Using GPAW at the PBE+D3(BJ) level, the maximum atomic spin moment and gap between filled and empty levels were computed for 16 point defects in crystals that contain chlorine, and the table below reports them.

```
crystal    crystal structure                                                                              defect  max. spin moment of an atom (μB)  gap between filled and empty levels (eV)
HfCl4                   P2/c                                                          Se-doped, cell of 30 atoms                              0.35                                      0.83
NiCl2                   R-3m                                  12.5% Se, −4.5% biaxial strain in the (0001) plane                              1.45                                      0.00
NbSbI4Cl4               Imm2                                    Nb-on-I antisite (1-fold site), cell of 30 atoms                              0.65                                      0.21
AlCl3                   C2/m                                     25% Zn, −1.5% biaxial strain in the (001) plane                              0.07                                      0.00
NbCl4                   C2/m                                                          Se-doped, cell of 30 atoms                              0.62                                      0.18
MgZnCl4                 P2/m                                Cl vacancy (next to 1 Mg and 2 Zn), cell of 23 atoms                              0.28                                      0.42
MnCl2               P4_2/nmc                                                        Mn vacancy, cell of 23 atoms                              4.19                                      0.36
CuHClF                   R3m                  Co-doped, −1% biaxial strain in the (0001) plane, cell of 32 atoms                              1.81                                      0.06
NbS2Cl2                 C2/m                                                   Nb interstitial, cell of 31 atoms                              0.62                                      0.00
ZrHfN2Cl2                R3m                                                        Zr vacancy, cell of 23 atoms                              0.18                                      0.23
Zn2NCl                  P3m1  Zn vacancy (3-fold site), +2% biaxial strain in the (0001) plane, cell of 35 atoms                              0.17                                      0.18
HfNCl                   R-3m                                                    F interstitial, cell of 25 atoms                              0.20                                      0.00
HfTiCl8                   P2                                          Cl vacancy (site 4 of 4), cell of 29 atoms                              0.52                                      0.03
Mg2BrCl3                P3m1                                          Cl vacancy (site 3 of 3), cell of 23 atoms                              0.03                                      0.36
ZrNCl                   R-3m                                                          Se-doped, cell of 24 atoms                              0.21                                      0.00
MgCl2                   R-3m                                    3.12% Se, +2% biaxial strain in the (0001) plane                              0.34                                      0.67
```

No clear connection between the gap between filled and empty levels and the maximum atomic spin moment can be seen in these results. The largest maximum atomic spin moment in this set belongs to the Mn vacancy in MnCl2 (4.19 μB), and the smallest maximum atomic spin moment belongs to the Cl vacancy in Mg2BrCl3 (0.03 μB).